**Crystals that contain scandium: formation energy and band gap**

For 17 crystals that contain scandium, the following table gives the formation energy and band gap as calculated with PBE in the unnamed code.

| crystal | structure | formation energy (eV/atom) | band gap (eV) |
|---|---|---|---|
| Sc2Co3Ru3C2 | P-4m2 | −0.30 | 0.000 |
| Y2ScAl3N6 | C2/m | −1.28 | 0.790 |
| ScNb2VB4 | P1 | −0.68 | 0.000 |
| Ca2ScVO6 | I4/m | −2.93 | 1.597 |
| Lu2Sc6CN | Fm-3m | −0.34 | 0.000 |
| Y2Sc2InN5 | C2/m | −1.33 | 0.757 |
| ScZn2Ga3O8 | R-3m | −2.02 | 2.424 |
| Sc3AlGaN5 | R3m | −1.32 | 0.753 |
| YScGa2N4 | Cm | −0.80 | 1.282 |
| NaScInHg | P4/nmm | −0.24 | 0.000 |
| Sc4AlInN6 | Cmmm | −1.31 | 0.482 |
| ScFeO3 | R-3c | −2.20 | 0.000 |
| ScBi3Se2O4 | Amm2 | −1.40 | 1.192 |
| Sc4InN5 | R-3m | −1.43 | 0.503 |
| Y3ScAl2N6 | C2 | −1.33 | 0.688 |
| ScNbPb2O6 | Amm2 | −2.29 | 2.868 |
| LuSc7Te | P-6 | −0.27 | 0.000 |

On the whole, the band gap falls as the formation energy rises, with some exceptions. An exception is YScGa2N4: its formation energy of −0.80 eV/atom is higher than that of ScFeO3 (−2.20 eV/atom), while its band gap of 1.282 eV is larger than that of ScFeO3 (0.000 eV). Splitting the table, we find a mean band gap of 1.616 eV for the 5 crystals that contain oxygen and of 0.438 eV for the rest.